Calculated values of band gaps are given for 11 crystals that contain selenium. The calculations used r2SCAN+rVV10 in VASP. Structures come from an earlier relaxation with r2SCAN+D3(BJ). The mean atomic mass is not a calculated result but follows from the formula.

```
crystal,structure,band gap (eV),mean atomic mass (u)
Pt3SnSe8,C2/m,0.322,111.31
GaInTeSe,P6_3mc,0.338,97.78
TaSn3Se8,C2/m,0.000,97.40
InSe,I4/mmm,0.000,96.90
Mo2TeSe3,P3m1,0.742,92.74
WMoSe2S2,P3m1,0.582,83.64
HfTiSe2S2,P2/m,0.262,74.74
Mo4Se5S3,Cm,0.967,72.90
NaSbP2Se6,C2,1.408,68.05
Mo4Se3S5,Cm,0.908,65.08
RbK3Se2Br6Cl6,R3m,2.177,58.49
```

Where the mean atomic mass is higher, the band gap is mostly smaller. For Pt3SnSe8 and InSe the order is different: Pt3SnSe8 has the higher mean atomic mass (111.31 u versus 96.90 u), while its band gap (0.322 eV) is larger than that of InSe (0.000 eV). Similarly, GaInTeSe has a higher mean atomic mass than HfTiSe2S2, at 97.78 u compared with 74.74 u, while its band gap is larger, at 0.338 eV compared with 0.262 eV.